Data set: band gap, density and bulk modulus of crystals that contain potassium

Included here are 6 crystals that contain potassium, each with its band gap, density and bulk modulus. The calculations were carried out in VASP at the PBE level.

```
crystal             band gap (eV)  density (g/cm³)  bulk modulus (GPa)
KLiS (P6_3/mmc)             2.721             1.86                  27
KSn2 (cubic Laves)          0.000             4.69                  26
K2NaAlP2 (Ibam)             1.498             2.04                  25
KMgSb (P4/nmm)              1.259             3.14                  23
K2NaAlAs2 (Ibam)            1.022             2.75                  22
K4AgAuSb2 (C2/m)            1.082             4.18                  17
```

KLiS has the largest band gap of all entries, at 2.721 eV. At the other end is KSn2, with 0.000 eV. On the whole, density and band gap move in opposite directions: where the density is higher, the band gap tends to be smaller. One counter-example is KMgSb, whose density of 3.14 g/cm³ is higher than the 2.75 g/cm³ of K2NaAlAs2. Even so, its band gap is larger, at 1.259 eV compared with 1.022 eV. Not every crystal in this data set has necessarily been made. The calculations do not settle that question, and some entries are purely theoretical.